Calculated volume per atom and density of crystals that contain lithium

Using VASP 6.6.1, r2SCAN calculations were carried out for 12 crystals that contain lithium. The table holds their calculated volume per atom and density. The mean atomic mass column followed directly from each formula and was not calculated.

| crystal | volume per atom (Å³) | density (g/cm³) | mean atomic mass (u) |
|---|---|---|---|
| Li2Rh (I4/mmm) | 12.9 | 5.03 | 39 |
| LiTaO3 (R3c) | 10.5 | 7.44 | 47 |
| LiCl (CsCl type) | 17.3 | 2.03 | 21 |
| LiF (wurtzite) | 9.8 | 2.21 | 13 |
| LiOsF (P-6m2) | 12.2 | 9.78 | 72 |
| LiMo (CsCl type) | 13.3 | 6.42 | 51 |
| Li2RuN2 (P-3m1) | 8.8 | 5.41 | 29 |
| Rb2LiSbF6 (Fm-3m) | 15.5 | 4.42 | 41 |
| Li2S (antifluorite) | 15.3 | 1.66 | 15 |
| NaLi4Hg (F-43m) | 19.8 | 3.52 | 42 |
| LiW (Fd-3m) | 14.8 | 10.70 | 95 |
| LiOs (CsCl type) | 11.8 | 13.84 | 99 |

LiOs had the highest density, at 13.84 g/cm³, and Li2S the lowest, at 1.66 g/cm³. A higher mean atomic mass tended to go with a higher density. Against this, NaLi4Hg had a higher mean atomic mass than Li2RuN2 (42 u and 29 u), while its density was lower (3.52 g/cm³ and 5.41 g/cm³). The volume per atom was 19.8 Å³ for NaLi4Hg and 8.8 Å³ for Li2RuN2. Because density equals the mean atomic mass divided by the volume per atom, this difference made NaLi4Hg the less dense crystal despite its heavier atoms.